### Calculated values of density, volume per atom and density of states near the Fermi level for crystals that contain gold

We calculate the density, volume per atom and density of states near the Fermi level of 8 crystals that contain gold with PBE in VASP, and the table below gives the results.

| crystal | density (g/cm³) | volume per atom (Å³) | DOS within 0.2 eV of the Fermi level (states/eV per atom) |
|---|---|---|---|
| InAuTe2 (P3m1) | 6.7 | 35.0 | 0.23 |
| AuBi2 (fluorite) | 11.5 | 29.6 | 0.27 |
| InAu2SnSb2 (R3m) | 9.2 | 26.3 | 0.44 |
| LuAuSeS (R3m) | 8.2 | 24.5 | 0.03 |
| TiAu3 (I4/mmm) | 15.3 | 17.3 | 0.76 |
| Au5Pd3 (P4mm) | 16.0 | 16.9 | 0.58 |
| ZnAu (Fd-3m) | 13.2 | 16.5 | 0.26 |
| Zn2AuPd (Heusler) | 11.8 | 15.3 | 0.32 |

LuAuSeS gives the lowest density of states near the Fermi level we find in this table, 0.03 states/eV per atom, while TiAu3 gives the highest density of states near the Fermi level, 0.76 states/eV per atom. The density of states near the Fermi level tends to rise with the density: where the density is higher, the density of states near the Fermi level is mostly higher too. The tendency does not hold for ZnAu and InAu2SnSb2. Although ZnAu has the higher density of the two, 13.2 g/cm³ against 9.2 g/cm³, its density of states near the Fermi level of 0.26 states/eV per atom is lower than the 0.44 states/eV per atom of InAu2SnSb2.